The following table holds calculated maximum shift of a host atom, outward shift of the neighbours and maximum gap near the Fermi level for 13 point defects in crystals that contain gallium. The calculations used PBEsol and were run in GPAW.

```
crystal     crystal structure                                                       defect  max. shift of a host atom (Å)  mean outward shift of neighbours (Å)  max. gap near the Fermi level (eV)
AlGa5As6                 P3m1            Al-on-Ga antisite (site 3 of 5), cell of 36 atoms                           0.01                                -0.004                                 0.6
Ga6Te3SeS2                  –                    Te-on-S antisite, sheet, cell of 36 atoms                           0.13                                 0.102                                 1.1
AlGa2As3                I-4m2                          As-on-Ga antisite, cell of 30 atoms                           0.14                                 0.124                                 0.5
GaCuSe2                 I-42d                                 Ga vacancy, cell of 31 atoms                           0.17                                -0.169                                 0.3
Ga3Sb2As                 Imm2  As-on-Ga antisite (next to 2 As and 2 Sb), cell of 30 atoms                           0.22                                 0.106                                 0.3
Ga3AlAs4                 Amm2         As vacancy (next to 2 Al and 2 Ga), cell of 31 atoms                           0.37                                -0.282                                 0.3
Ga4Se3S                     –                           S vacancy, sheet, cell of 31 atoms                           0.48                                -0.255                                 1.1
LiGaS2                 Pmn2_1          S vacancy (next to 1 Ga and 3 Li), cell of 31 atoms                           0.57                                -0.037                                 2.0
GaAlAs2                    Cm                   As vacancy (site 6 of 8), cell of 31 atoms                           0.61                                -0.190                                 0.2
Al2GaInSe6                 Pm                   Se vacancy (site 5 of 6), cell of 29 atoms                           0.78                                 0.002                                 0.7
GaTe                        –                   Te-on-Ga antisite, sheet, cell of 36 atoms                           0.89                                 0.261                                 0.5
SrGa2Te4                 Cccm                   Te vacancy (site 1 of 2), cell of 27 atoms                           0.98                                 0.099                                 0.4
Ga7Te10                   R32                   Ga vacancy (site 3 of 3), cell of 33 atoms                           1.34                                -0.224                                 0.8
```

No crystal here exceeds the Te-on-Ga antisite in GaTe in outward shift of the neighbours, and none falls below the As vacancy in Ga3AlAs4. The table shows no clear relation between maximum shift of a host atom and outward shift of the neighbours.